Computed formation energy, minimum optical phonon frequency and maximum zone-centre phonon frequency without LO shift in crystals of two elements

For 8 crystals of two elements I calculated the formation energy, minimum optical phonon frequency and maximum zone-centre phonon frequency without LO shift with LDA, using CP2K, and the following table sets out the results.

```
crystal	structure	formation energy (eV/atom)	min. optical phonon at Γ (cm⁻¹)	max. phonon at Γ, no LO shift (cm⁻¹)
Al2Mo	antifluorite	0.4798	258	289.78
Si3Sn	R3m	0.1262	80	475.74
AlGa	Cmcm	0.1194	-55	269.66
Si7Sn	Pmm2	0.0599	82	506.63
Si2Ge	P3m1	0.0240	76	496.22
Al2Co	CdI2 type	-0.2249	179	356.33
InTe	I4/mcm	-0.2690	-40	187.95
Ti2N	I4_1/amd	-1.6730	222	671.68
```

Knowing the maximum zone-centre phonon frequency without LO shift of a crystal in this table tells us little about its formation energy. At one end of the range in formation energy stands Al2Mo with 0.4798 eV/atom, at the other Ti2N with -1.6730 eV/atom.

I follow the usual convention here and print imaginary phonon frequencies with a minus sign. Whenever one appears, the structure in this form is not stable.